Calculated longitudinal speed of sound, bulk modulus, elastic constant C11 and minimum optical phonon frequency of crystals of three elements

For 12 crystals of three elements, we calculated longitudinal speed of sound, bulk modulus, elastic constant C11 and minimum optical phonon frequency with PET-OMat-S, using UPET. The results are given in the following table.

```
crystal           longitudinal speed of sound (km/s)  bulk modulus (GPa)  C11 (GPa)  min. optical phonon at Γ (cm⁻¹)
HfNiO3 (R-3)                                     5.7                 163        294                            119.9
CdNiTe2 (R-3m)                                   3.3                  56         93                             59.0
CoNi2Ru (R-3m)                                   6.0                 215        388                            101.8
SrAs2O6 (P-31m)                                  6.2                 110        258                            115.3
PdRuSi2 (P4/mmm)                                 5.4                 186        295                             48.8
HgRu2Si (P4/mmm)                                 4.7                 170        295                             78.7
ZnGeN2 (P3m1)                                    6.6                 142        255                            121.7
TiCu4Mo (F-43m)                                  5.2                 153        240                            100.0
GaIn2Bi3 (I-4m2)                                 2.8                  32         56                             24.9
TiNbAl2 (P4/mmm)                                 6.4                 124        246                            141.2
ZnGeTe2 (P4/mmm)                                 3.6                  46         76                            -72.6
CoIr2Ru3 (P-3m1)                                 5.8                 279        561                             70.6
```

The minimum optical phonon frequency ranges from -72.6 cm⁻¹ for ZnGeTe2 to 141.2 cm⁻¹ for TiNbAl2. The minimum optical phonon frequency and the longitudinal speed of sound tend to rise together: a higher minimum optical phonon frequency usually comes with a higher longitudinal speed of sound. Against this trend, HfNiO3 has a higher minimum optical phonon frequency than CoNi2Ru (119.9 cm⁻¹ versus 101.8 cm⁻¹), and still the longitudinal speed of sound of HfNiO3 is lower: 5.7 km/s against 6.0 km/s. The phonon frequencies below include a sign convention that is worth keeping in mind. An imaginary frequency is written as a negative number, and it shows that the structure is not stable in this form.